Change in volume per atom, density of states near the Fermi level and distance to the site's neighbours in hafnium-doped crystals, computed values

For 10 hafnium-doped crystals, change in volume per atom, density of states near the Fermi level and distance to the site's neighbours were computed using PBE in the unnamed plane-wave code, and the results are collected below.

| crystal | crystal structure | defect | change in volume (%) | DOS within 0.4 eV of the Fermi level (states/eV per atom) | mean distance to neighbours (Å) |
|---|---|---|---|---|---|
| TiNb3N4 | P-6m2 | Hf-doped, cell of 32 atoms | 1.3 | 0.4 | 2.234 |
| Nb2AlC | P6_3/mmc | Hf-doped, cell of 32 atoms | 0.7 | 0.4 | 2.235 |
| Zr3TiN2 | Amm2 | Hf-doped, cell of 24 atoms | −0.2 | 0.5 | 2.239 |
| TaNb2P3 | P-6m2 | Hf-doped, cell of 24 atoms | 1.1 | 0.3 | 2.593 |
| ZrTiSi2 | Pmn2_1 | Hf-doped, cell of 32 atoms | 0.9 | 0.4 | 2.711 |
| ZrSi2 | Cmcm | Hf-doped, cell of 30 atoms | −0.2 | 0.3 | 2.807 |
| TiNbGe4 | Amm2 | Hf-doped, cell of 30 atoms | 1.1 | 0.5 | 2.846 |
| LaTe | rock salt | Hf-doped, cell of 32 atoms | −1.9 | 0.8 | 3.044 |
| NaAu2 | cubic Laves | Hf-doped, cell of 24 atoms | −1.2 | 0.4 | 3.282 |
| SrCa5 | C2/m | Hf-doped, cell of 36 atoms | −3.1 | 1.3 | 3.733 |

At 3.733 Å, the distance to the site's neighbours of Hf-doped SrCa5 is the largest in the set, while Hf-doped TiNb3N4 sits at the bottom with 2.234 Å. The distance to the site's neighbours mostly runs against the change in volume per atom here, with some exceptions.

Hf-doped TiNbGe4 and Hf-doped Zr3TiN2 go against this: Hf-doped TiNbGe4 has the larger change in volume per atom (1.1 % against −0.2 %), yet its distance to the site's neighbours is larger, 2.846 Å against 2.239 Å. Likewise for Hf-doped TaNb2P3 against Hf-doped Nb2AlC: the change in volume per atom of Hf-doped TaNb2P3 is larger, 1.1 % against 0.7 %, yet its distance to the site's neighbours is larger, 2.593 Å against 2.235 Å. Averaged over the 4 crystals that contain niobium, the distance to the site's neighbours is 2.477 Å, against 2.969 Å for the rest.